We calculated the effective electron mass, mean nearest-neighbour distance and band gap of 10 crystals that contain caesium with PBEsol, using VASP 6.6.1. The table shows the results. PBEsol usually gives band gaps that are smaller than the measured values.

\begin{tabular}{lrrrr}
\hline
crystal & structure & electron mass (mₑ) & mean nearest-neighbour distance (Å) & band gap (eV) \\
\hline
CsRbCd2Br6 & Fm-3m & 0.1 & 2.96 & 0.691 \\
Cs2CuBiBr6 & Fm-3m & 0.3 & 2.87 & 0.538 \\
CsInS2 & I-42d & 0.3 & 2.71 & 1.914 \\
Cs4ZrGeCl12 & R-3m & 1.1 & 2.66 & 2.588 \\
Cs2SnBr2Cl4 & I4/mmm & 0.5 & 2.77 & 1.960 \\
CsBr & CsCl type & 0.3 & 3.68 & 4.425 \\
CsZnAs3O6 & R3 & 0.9 & 1.91 & 2.838 \\
Cs3LaBr6 & Fm-3m & 0.4 & 3.24 & 4.055 \\
CsAuC2N2 & R-3 & 0.8 & 1.63 & 3.404 \\
CsRbSnIBr5 & Imm2 & 0.3 & 2.92 & 0.764 \\
\hline
\end{tabular}

Crystals with a larger mean nearest-neighbour distance mostly have a smaller effective electron mass. The tendency does not hold for Cs3LaBr6 and Cs2CuBiBr6. Although the mean nearest-neighbour distance of Cs3LaBr6 is larger (3.24 Å against 2.87 Å), its effective electron mass is larger (0.4 mₑ against 0.3 mₑ).

The comparison of Cs4ZrGeCl12 and CsAuC2N2 gives one more exception. For Cs4ZrGeCl12, the mean nearest-neighbour distance is 2.66 Å and the effective electron mass is 1.1 mₑ, while for CsAuC2N2 they are 1.63 Å and 0.8 mₑ, so here the larger mean nearest-neighbour distance comes with an effective electron mass that is larger. The largest mean nearest-neighbour distance belongs to CsBr, at 3.68 Å, while CsAuC2N2 has the smallest, at 1.63 Å.